## Computed densities of states near the Fermi level for crystals of space group P6_3/mmc that contain nitrogen

For 7 crystals of space group P6_3/mmc that contain nitrogen, the densities of states near the Fermi level were calculated with LDA. The calculations were performed with FLEUR, and the results are collected in the table. The crystal structures were relaxed beforehand with PBE. The mean atomic mass is given for reference and is derived from the chemical formula alone.

| crystal | DOS within 0.2 eV of the Fermi level (states/eV per atom) | mean atomic mass (u) |
|---|---|---|
| RuWN2 | 0.733 | 78.23 |
| NbN | 0.687 | 53.46 |
| MoN | 0.400 | 54.98 |
| WMoN2 | 0.361 | 76.95 |
| TaMoN2 | 0.333 | 76.23 |
| NbMoN2 | 0.330 | 54.22 |
| AlWN2 | 0.316 | 59.71 |

Within this set, the mean atomic masses and densities of states near the Fermi level show no evident correlation. Among the crystals in the table, 4 contain molybdenum. Their mean density of states near the Fermi level is 0.356 states/eV per atom, while that of the others is 0.579 states/eV per atom. The density of states near the Fermi level is highest for RuWN2 (0.733 states/eV per atom) and lowest for AlWN2 (0.316 states/eV per atom). Although the mean atomic masses of NbN and NbMoN2 are almost equal, at 53.46 u and 54.22 u, their densities of states near the Fermi level are clearly different, at 0.687 states/eV per atom and 0.330 states/eV per atom.